**Results for crystals of space group I-4m2 that contain tellurium: lattice parameter a and longitudinal speed of sound**

The table lists the lattice parameter a and longitudinal speed of sound of 12 crystals of space group I-4m2 that contain tellurium, which we calculate with PBEsol in the unnamed plane-wave code.

```
crystal      a (Å)  longitudinal speed of sound (km/s)
Be4CdTe5      4.05                                4.26
Cd3Te2Se      4.50                                3.31
MgZn2Hg2Te5   4.46                                3.23
Al2CuAsTe2    4.15                                4.55
Mg2Zn2CdTe5   4.44                                3.58
In2CuAsTe2    4.36                                3.72
Mg5Te4S       4.48                                3.94
Mg3Te2Se      4.45                                3.91
MgZn4Te5      4.33                                3.74
ZnCd4Te4Se    4.48                                3.37
Zn3Te2Se      4.20                                3.95
Mg2Cd3Te5     4.58                                3.35
```

Among the crystals, Al2CuAsTe2 reaches the highest longitudinal speed of sound with 4.55 km/s, while MgZn2Hg2Te5 shows the lowest longitudinal speed of sound with 3.23 km/s. The lattice parameter a and the longitudinal speed of sound tend to run in opposite directions: where the lattice parameter a is larger, the longitudinal speed of sound is usually lower. A comparison of Mg5Te4S and Mg2Zn2CdTe5 runs against this tendency. Mg5Te4S has the larger lattice parameter a of the two (4.48 Å against 4.44 Å), while its longitudinal speed of sound (3.94 km/s) is higher than that of Mg2Zn2CdTe5 (3.58 km/s). Another exception concerns Mg3Te2Se and In2CuAsTe2. The lattice parameter a of Mg3Te2Se reaches 4.45 Å, while that of In2CuAsTe2 is 4.36 Å, but the longitudinal speed of sound of Mg3Te2Se is higher at 3.91 km/s compared with 3.72 km/s for In2CuAsTe2. MgZn2Hg2Te5 and Mg5Te4S have nearly the same lattice parameter a (4.46 Å and 4.48 Å), but clearly different values of the longitudinal speed of sound (3.23 km/s and 3.94 km/s).

Whether each crystal can be made lies outside what these calculations show, and some exist only on paper.